The table lists the calculated minimum direct gap and energy above the bulk of 13 sheets that contain antimony, obtained at the r2SCAN+D3(BJ) level with VASP 6.6.1.

```
crystal,form,minimum direct gap (eV),energy above the bulk (J/m²)
Bi3SbTe4S2,single layer,1.434,0.32
InBi2SbTe6,single layer,1.067,0.32
BiSb3Te3S3,single layer,1.111,0.30
Sb6Te7Se2,2 layers,0.619,0.32
YSbI6,2 layers,2.924,0.18
ScSbTe2Se,2 layers,0.540,0.39
BiSb3Te6,single layer,1.070,0.30
InSbTe2Se,single layer,0.943,0.33
SbBr3,single layer,3.452,0.15
Sb6Te4Se4S,single layer,1.096,0.33
BiSbS3,single layer,1.629,0.27
BiSb3Te5Se,single layer,1.054,0.32
Bi3SbTe6,3 layers,0.680,0.31
```

- Broadly, the crystals with the higher energies above the bulk were those with the smaller minimum direct gaps.
- The tendency did not hold for Sb6Te4Se4S and Bi3SbTe6. Although Sb6Te4Se4S had the higher energy above the bulk, 0.33 J/m² against 0.31 J/m², its minimum direct gap was larger (1.096 eV against 0.680 eV).
- The 10 crystals that contain tellurium had a mean energy above the bulk of 0.32 J/m², the rest one of 0.20 J/m².
- The energy above the bulk ranged from 0.15 J/m² for SbBr3 to 0.39 J/m² for ScSbTe2Se.